# Table of densities of states near the Fermi level for crystals of space group P-3m1

I calculated the densities of states near the Fermi level of 10 crystals of space group P-3m1 with LDA in GPAW 26.7.0, and the table below lists the results. I used structures relaxed with r2SCAN as input for these calculations. I did not calculate the mean atomic mass. It comes from the chemical formula alone.

\begin{tabular}{lrr}
\hline
crystal & mean atomic mass (u) & DOS within 0.2 eV of the Fermi level (states/eV per atom) \\
\hline
Ge2SnTe2Se & 99.7 & 0.021 \\
B2PN & 16.7 & 0.287 \\
ZrTa2C3 & 81.5 & 0.295 \\
Al2PN & 24.7 & 0.295 \\
Ga2PN & 46.1 & 0.334 \\
In2PN & 68.7 & 0.418 \\
Ta2VC3 & 74.8 & 0.423 \\
Hf2MoN3 & 82.5 & 0.441 \\
Ti2MoN3 & 39.0 & 0.516 \\
Cr3NiSb4 & 87.7 & 0.755 \\
\hline
\end{tabular}

The density of states near the Fermi level ranges from 0.021 states/eV per atom for Ge2SnTe2Se to 0.755 states/eV per atom for Cr3NiSb4. The density of states near the Fermi level and the mean atomic mass appear unrelated here. In the series B2PN 0.287 states/eV per atom, Al2PN 0.295 states/eV per atom, Ga2PN 0.334 states/eV per atom, In2PN 0.418 states/eV per atom, where only one element changes down its group, the density of states near the Fermi level increases every time.